### Point defects in crystals that contain silicon: change in volume per atom and distance to the site's neighbours

This table covers 16 point defects in crystals that contain silicon. It shows change in volume per atom and distance to the site's neighbours. Each value is a CHGNet 0.3.0 result from the chgnet package.

```
crystal	crystal structure	defect	change in volume (%)	mean distance to neighbours (Å)
WSi2	I4/mmm	Ru-doped, cell of 48 atoms	-0.004	2.6067
SiGe2Sn	P3m1	25% In	-0.154	2.6807
SiC	zinc blende	3.7% V	0.343	1.9317
Cd4SiSnO8	F-43m	12.5% Al	-3.813	2.0339
Si	Cmcm	Sb-doped, cell of 36 atoms	1.426	2.6370
Si11Ge	P-4m2	4.55% B	-3.432	2.0999
Y2Si2O7	C2/m	25% Ga	2.981	1.8424
SiGeN2O	P2_1	8.33% S	1.580	2.2540
NbSi2C3	I-4m2	Ta-doped, cell of 30 atoms	-0.190	2.0926
Si2Ge3Sn	P3m1	Mg-doped, cell of 48 atoms	-0.631	2.6584
Ge2SiN4	R3m	12.5% C	1.669	1.9621
Si3Ge5	P3m1	10% Sb	2.942	2.6776
Si2GeN4	P2_1/m	6.25% C	1.045	1.7728
Si7Ge	Cm	14.3% Al	3.276	2.4799
Co4Si3Ge	R3	25% Pt	9.125	2.6679
TaSi2	Fddd	12.5% Zr	1.629	2.9254
```

The largest change in volume per atom belongs to Co4Si3Ge with 25% Pt (9.125 %). The smallest change in volume per atom belongs to Cd4SiSnO8 with 12.5% Al (-3.813 %). Distance to the site's neighbours and change in volume per atom do not follow each other in any clear way in this set.

SiGe2Sn with 25% In and Co4Si3Ge with 25% Pt have nearly the same distance to the site's neighbours, 2.6807 Å and 2.6679 Å. Their change in volume per atom differs clearly: -0.154 % against 9.125 %. Split the table in two. The 3 crystals that contain tin average -1.533 % in change in volume per atom, the others 1.722 %.